Computed lattice parameter b and effective electron mass in crystals of space group Pnma that contain iodine

The table lists 9 crystals of space group Pnma that contain iodine with their lattice parameter b and effective electron mass, all calculated with PBEsol in VASP.

```
crystal  b (Å)  electron mass (mₑ)
Ag2HIO    5.80                0.29
Li2HIO    5.55                0.40
RbPbI3    4.73                0.45
BaI2      5.22                0.56
RbSrI3    4.83                0.66
CsCaI3    4.64                0.71
RbCaI3    4.60                0.73
NaCaI3    4.50                0.83
RbBaI3    5.14                1.01
```

The lattice parameter b and the effective electron mass tend to run against each other. A larger lattice parameter b usually comes with a smaller effective electron mass. This does not hold for RbBaI3 against CsCaI3. With 5.14 Å its lattice parameter b is larger than the 4.64 Å of CsCaI3, but its effective electron mass is larger: 1.01 mₑ compared with 0.71 mₑ. The mean effective electron mass is 0.76 mₑ for the 3 crystals that contain calcium and 0.56 mₑ for those that do not. The series RbCaI3 0.73 mₑ, RbSrI3 0.66 mₑ, RbBaI3 1.01 mₑ differs in one element only, taken from successive rows of one group. The effective electron mass shows no steady trend.